Crystals of space group I4_1md: transverse speed of sound, elastic constant C11 and elastic constant C13

For 9 crystals of space group I4_1md, the transverse speed of sound, elastic constant C11 and elastic constant C13 were calculated at the PBE level using VASP. The results are collected in the following table.

```
crystal  transverse speed of sound (km/s)  C11 (GPa)  C13 (GPa)
YTaO4                               3.128      368.3      112.2
TaN                                 4.127      730.6      149.8
TaSi                                2.105      219.8      127.4
NbN                                 5.356      688.0      139.6
Ba2S3                               1.746       59.3       27.6
Ba2O3                               2.050       86.5       49.1
CaMgHN                              4.748      162.2       32.9
Ba2Te3                              1.292       47.1       17.7
B2TeS2                              3.806      160.8       25.4
```

The highest transverse speed of sound in the table belongs to NbN, with 5.356 km/s. The lowest belongs to Ba2Te3, with 1.292 km/s. In general, the higher the transverse speed of sound, the higher the elastic constant C11, although the trend is not strict. An exception: CaMgHN has a higher transverse speed of sound than YTaO4 (4.748 km/s and 3.128 km/s), but the elastic constant C11 of CaMgHN, 162.2 GPa, is lower than that of YTaO4, 368.3 GPa.